This table summarises the lattice parameter b and volume per atom of 6 crystals of space group P2/m that contain nitrogen. Each value comes from an SCAN calculation run in VASP 6.6.1.

| crystal | b (Å) | volume per atom (Å³) |
|---|---|---|
| HfTaNb2N4 | 3.1337 | 10.824 |
| ScAl2InN4 | 3.0557 | 10.085 |
| ZrMo3N4 | 2.9226 | 10.473 |
| HfMo3N4 | 2.9133 | 10.331 |
| NbMo3N4 | 2.8796 | 10.202 |
| TiMo3N4 | 2.8512 | 9.841 |

The largest lattice parameter b in the table belongs to HfTaNb2N4, at 3.1337 Å, and the smallest to TiMo3N4, at 2.8512 Å. The volume per atom and the lattice parameter b broadly move together: crystals with a larger volume per atom mostly show a larger lattice parameter b.

The tendency does not hold for HfMo3N4 and ScAl2InN4. The volume per atom is 10.331 Å³ for HfMo3N4 and 10.085 Å³ for ScAl2InN4, while the lattice parameter b is 2.9133 Å and 3.0557 Å respectively, so the lattice parameter b of HfMo3N4 is smaller. In the series TiMo3N4 2.8512 Å, ZrMo3N4 2.9226 Å, HfMo3N4 2.9133 Å, where only one element changes down a group, the lattice parameter b does not change in a single direction.